# Calculated surface energy and ionisation energy for films with (110) faces

The table below lists the surface energy and ionisation energy of 14 films with (110) faces, as calculated with PBEsol in ABINIT.

```json
[
  {"crystal": "RbH(110)", "crystal structure": "rock salt", "film": "16.8 Å", "surface energy (J/m²)": 0.3, "ionisation energy (eV)": 3.164},
  {"crystal": "ScAuSn(110)", "crystal structure": "half-Heusler", "film": "4.5 Å", "surface energy (J/m²)": 1.3, "ionisation energy (eV)": 4.149},
  {"crystal": "BaTiS4(110)", "crystal structure": "C2/c", "film": "12.7 Å", "surface energy (J/m²)": 0.3, "ionisation energy (eV)": 4.818},
  {"crystal": "LiVF4(110)", "crystal structure": "I4_1/a", "film": "5.1 Å", "surface energy (J/m²)": 0.3, "ionisation energy (eV)": 5.119},
  {"crystal": "ZnTe(110)", "crystal structure": "zinc blende", "film": "10.7 Å", "surface energy (J/m²)": 0.3, "ionisation energy (eV)": 5.136},
  {"crystal": "CsI(110)", "crystal structure": "rock salt", "film": "5.4 Å", "surface energy (J/m²)": 0.1, "ionisation energy (eV)": 5.402},
  {"crystal": "RbBr(110)", "crystal structure": "rock salt", "film": "14.5 Å", "surface energy (J/m²)": 0.2, "ionisation energy (eV)": 5.497},
  {"crystal": "BP(110)", "crystal structure": "zinc blende", "film": "11.2 Å", "surface energy (J/m²)": 2.2, "ionisation energy (eV)": 5.540},
  {"crystal": "CdSe(110)", "crystal structure": "zinc blende", "film": "4.3 Å", "surface energy (J/m²)": 0.3, "ionisation energy (eV)": 5.718},
  {"crystal": "NaBr(110)", "crystal structure": "rock salt", "film": "6.3 Å", "surface energy (J/m²)": 0.3, "ionisation energy (eV)": 5.771},
  {"crystal": "AlP(110)", "crystal structure": "zinc blende", "film": "7.7 Å", "surface energy (J/m²)": 1.0, "ionisation energy (eV)": 5.779},
  {"crystal": "CaCl2(110)", "crystal structure": "fluorite", "film": "9.4 Å", "surface energy (J/m²)": 0.3, "ionisation energy (eV)": 6.311},
  {"crystal": "LuVO4(110)", "crystal structure": "I4_1/amd", "film": "4.9 Å", "surface energy (J/m²)": 0.8, "ionisation energy (eV)": 7.683},
  {"crystal": "SiO2(110)", "crystal structure": "C222_1", "film": "4.4 Å", "surface energy (J/m²)": 0.6, "ionisation energy (eV)": 8.384}
]
```

Of the crystals listed, SiO2(110) has the highest ionisation energy, 8.384 eV, and RbH(110) the lowest, 3.164 eV. The surface energy does not follow the ionisation energy in any evident way here.